**A comparison of maximum zone-centre phonon frequency without LO shift, mean nearest-neighbour distance, minimum optical phonon frequency and density in crystals of space group I4/m that contain oxygen**

In the following table, 18 crystals of space group I4/m that contain oxygen are compared by their maximum zone-centre phonon frequency without LO shift, mean nearest-neighbour distance, minimum optical phonon frequency and density. These values come from calculations with SevenNet-l3i5 in SevenNet.

```json
[
  {"crystal": "Sr2HfPbO6", "max. phonon at Γ, no LO shift (cm⁻¹)": 728.9, "mean nearest-neighbour distance (Å)": 2.1954, "min. optical phonon at Γ (cm⁻¹)": -104.02, "density (g/cm³)": 7.5},
  {"crystal": "Ca2ScNbO6", "max. phonon at Γ, no LO shift (cm⁻¹)": 802.0, "mean nearest-neighbour distance (Å)": 2.1077, "min. optical phonon at Γ (cm⁻¹)": -155.66, "density (g/cm³)": 4.1},
  {"crystal": "ZrHfPb2O6", "max. phonon at Γ, no LO shift (cm⁻¹)": 756.0, "mean nearest-neighbour distance (Å)": 2.2097, "min. optical phonon at Γ (cm⁻¹)": -86.03, "density (g/cm³)": 9.0},
  {"crystal": "Ba2SnPbO6", "max. phonon at Γ, no LO shift (cm⁻¹)": 623.1, "mean nearest-neighbour distance (Å)": 2.2536, "min. optical phonon at Γ (cm⁻¹)": 13.63, "density (g/cm³)": 7.4},
  {"crystal": "Sr2ZrRuO6", "max. phonon at Γ, no LO shift (cm⁻¹)": 770.4, "mean nearest-neighbour distance (Å)": 2.1450, "min. optical phonon at Γ (cm⁻¹)": -51.47, "density (g/cm³)": 5.7},
  {"crystal": "Ca2ZrTiO6", "max. phonon at Γ, no LO shift (cm⁻¹)": 805.7, "mean nearest-neighbour distance (Å)": 2.0816, "min. optical phonon at Γ (cm⁻¹)": -146.65, "density (g/cm³)": 4.2},
  {"crystal": "HfSnPb2O6", "max. phonon at Γ, no LO shift (cm⁻¹)": 736.1, "mean nearest-neighbour distance (Å)": 2.2053, "min. optical phonon at Γ (cm⁻¹)": -73.74, "density (g/cm³)": 9.5},
  {"crystal": "Mg4VO5", "max. phonon at Γ, no LO shift (cm⁻¹)": 494.2, "mean nearest-neighbour distance (Å)": 2.1168, "min. optical phonon at Γ (cm⁻¹)": 211.21, "density (g/cm³)": 3.8},
  {"crystal": "Sr2RuSnO6", "max. phonon at Γ, no LO shift (cm⁻¹)": 705.0, "mean nearest-neighbour distance (Å)": 2.1423, "min. optical phonon at Γ (cm⁻¹)": -75.68, "density (g/cm³)": 6.2},
  {"crystal": "Zr4HfO10", "max. phonon at Γ, no LO shift (cm⁻¹)": 623.4, "mean nearest-neighbour distance (Å)": 2.2135, "min. optical phonon at Γ (cm⁻¹)": 90.98, "density (g/cm³)": 6.9},
  {"crystal": "Ca2ZrSnO6", "max. phonon at Γ, no LO shift (cm⁻¹)": 781.0, "mean nearest-neighbour distance (Å)": 2.1556, "min. optical phonon at Γ (cm⁻¹)": -169.88, "density (g/cm³)": 4.8},
  {"crystal": "Sr2HfNbO6", "max. phonon at Γ, no LO shift (cm⁻¹)": 772.2, "mean nearest-neighbour distance (Å)": 2.1803, "min. optical phonon at Γ (cm⁻¹)": -58.54, "density (g/cm³)": 6.6},
  {"crystal": "TaPb2BiO6", "max. phonon at Γ, no LO shift (cm⁻¹)": 727.5, "mean nearest-neighbour distance (Å)": 2.1699, "min. optical phonon at Γ (cm⁻¹)": -119.00, "density (g/cm³)": 9.7},
  {"crystal": "Sr2TiPbO6", "max. phonon at Γ, no LO shift (cm⁻¹)": 703.6, "mean nearest-neighbour distance (Å)": 2.1242, "min. optical phonon at Γ (cm⁻¹)": -79.37, "density (g/cm³)": 6.4},
  {"crystal": "Ca2TiRuO6", "max. phonon at Γ, no LO shift (cm⁻¹)": 770.3, "mean nearest-neighbour distance (Å)": 2.0567, "min. optical phonon at Γ (cm⁻¹)": -117.73, "density (g/cm³)": 4.7},
  {"crystal": "Ca2TaBiO6", "max. phonon at Γ, no LO shift (cm⁻¹)": 775.2, "mean nearest-neighbour distance (Å)": 2.1269, "min. optical phonon at Γ (cm⁻¹)": -197.82, "density (g/cm³)": 6.5},
  {"crystal": "Sr2NbRuO6", "max. phonon at Γ, no LO shift (cm⁻¹)": 727.9, "mean nearest-neighbour distance (Å)": 2.1437, "min. optical phonon at Γ (cm⁻¹)": -34.13, "density (g/cm³)": 5.9},
  {"crystal": "Ba2ZrPbO6", "max. phonon at Γ, no LO shift (cm⁻¹)": 704.8, "mean nearest-neighbour distance (Å)": 2.2703, "min. optical phonon at Γ (cm⁻¹)": 12.03, "density (g/cm³)": 7.0}
]
```

Among these crystals, the density is highest for TaPb2BiO6 (9.7 g/cm³) and lowest for Mg4VO5 (3.8 g/cm³). Crystals with a higher density mostly have a larger mean nearest-neighbour distance as well, although this is a tendency and not a strict rule. TaPb2BiO6 departs from this tendency: its density is higher than that of Zr4HfO10 (9.7 g/cm³ against 6.9 g/cm³), yet its mean nearest-neighbour distance is smaller (2.1699 Å against 2.2135 Å). A further exception is HfSnPb2O6. Its density is higher than that of Ba2ZrPbO6 (9.5 g/cm³ compared with 7.0 g/cm³), yet its mean nearest-neighbour distance (2.2053 Å) is smaller than that of Ba2ZrPbO6 (2.2703 Å). If the table is split, the 7 crystals that contain lead give a mean density of 8.1 g/cm³, and the remaining crystals give 5.4 g/cm³.

In the table of phonon frequencies, a negative value stands for an imaginary frequency. An imaginary frequency means that the structure is not stable in this form.